Values of elastic constant C12 and mean nearest-neighbour distance for crystals that contain tin

Below are 9 crystals that contain tin with their elastic constant C12 and mean nearest-neighbour distance. The values come from calculations with PBE, run in the unnamed code.

```
crystal   structure  C12 (GPa)  mean nearest-neighbour distance (Å)
PdPtSn2       P-3m1     105.74                                 2.77
TiCo2Sn     Heusler     129.15                                 2.64
MnRh2Sn     Heusler     167.66                                 2.72
MgSnO3          R-3     113.50                                 2.06
Ti3Sn3N8        P-6     111.09                                 1.96
Sn4SeS7         R3m      20.48                                 2.61
Ni2AuSn      P4/mmm      87.60                                 2.71
GeSn4C3       P-43m      63.82                                 2.30
SnPb2S3       P-3m1      27.68                                 2.97
```

The mean nearest-neighbour distance ranges from 1.96 Å for Ti3Sn3N8 to 2.97 Å for SnPb2S3. Sorting these crystals by mean nearest-neighbour distance gives no clear order in elastic constant C12. Compare MnRh2Sn and Ni2AuSn. Their mean nearest-neighbour distance is almost equal (2.72 Å and 2.71 Å), but their elastic constant C12 is not (167.66 GPa and 87.60 GPa).